## Calculated density, band gap and mean nearest-neighbour distance, crystals with the zinc-blende structure

Runs in SIESTA with PBEsol+D3 gave the density, band gap and mean nearest-neighbour distance of the 16 crystals with the zinc-blende structure listed in the table.

| crystal | density (g/cm³) | band gap (eV) | mean nearest-neighbour distance (Å) |
|---|---|---|---|
| BN | 3.493 | 4.4 | 1.565 |
| AlSb | 4.229 | 1.2 | 2.667 |
| InN | 6.810 | 0.0 | 2.169 |
| InAs | 5.618 | 0.0 | 2.631 |
| CdSe | 5.767 | 0.7 | 2.616 |
| AlP | 2.352 | 1.4 | 2.369 |
| CdO | 6.572 | 0.0 | 2.192 |
| CuI | 6.212 | 1.6 | 2.548 |
| MgO | 2.767 | 3.4 | 1.988 |
| SiC | 3.196 | 1.2 | 1.891 |
| AlN | 3.265 | 3.2 | 1.892 |
| MgSe | 3.304 | 2.7 | 2.564 |
| CdS | 4.943 | 1.3 | 2.507 |
| InSb | 5.695 | 0.0 | 2.819 |
| AlAs | 3.691 | 1.4 | 2.460 |
| ZnS | 4.227 | 2.4 | 2.316 |

In most cases, a crystal with a larger band gap showed a lower density. Against this tendency, the density of BN (3.493 g/cm³) was higher than that of AlP (2.352 g/cm³), even though BN had the larger band gap (4.4 eV against 1.4 eV). At the top of the range for density stood InN with 6.810 g/cm³, and at the bottom stood AlP with 2.352 g/cm³.